The 13 films that contain oxygen in the following table are characterised by their minimum direct gap, electron affinity and mean nearest-neighbour distance, each value being the result of a calculation with PBE in GPAW 26.7.0.

| crystal | crystal structure | film | minimum direct gap (eV) | electron affinity (eV) | mean nearest-neighbour distance (Å) |
|---|---|---|---|---|---|
| ZrGeO4(100) | Cmmm | 13.2 Å | 1.06 | 6.6 | 1.928 |
| MgZnO2(11-20) | R3m | 4.9 Å | 2.19 | 3.4 | 1.904 |
| AlAgO2(11-20) | R-3m | 4.4 Å | 1.48 | 3.8 | 1.889 |
| Nb2O5(100) | C2/m | 19.4 Å | 1.96 | 4.4 | 1.849 |
| SrO(001) | rock salt | 7.8 Å | 2.34 | 1.3 | 2.545 |
| SnO2(100) | rutile | 12.1 Å | 1.38 | 6.6 | 2.058 |
| ZrO2(100) | Pca2_1 | 5.3 Å | 3.74 | 3.5 | 2.011 |
| AlInO3(11-20) | R3c | 5.2 Å | 1.51 | 4.9 | 1.931 |
| K2Si2Pb2O7(10-10) | P-3 | 5.0 Å | 3.26 | 1.5 | 1.882 |
| HfSnO4(010) | Cmmm | 10.3 Å | 1.34 | 5.7 | 2.040 |
| TiO2(001) | I4_1/amd | 4.9 Å | 2.14 | 4.3 | 1.937 |
| TiSiO4(100) | Pmn2_1 | 8.5 Å | 2.19 | 4.0 | 1.745 |
| HfO2(101) | P4_2/nmc | 11.9 Å | 4.27 | 2.6 | 2.083 |

Of the crystals listed, SrO(001) has the largest mean nearest-neighbour distance, 2.545 Å, and TiSiO4(100) the smallest, at 1.745 Å. As far as this set of crystals is concerned, the minimum direct gap gives no clear indication of the mean nearest-neighbour distance.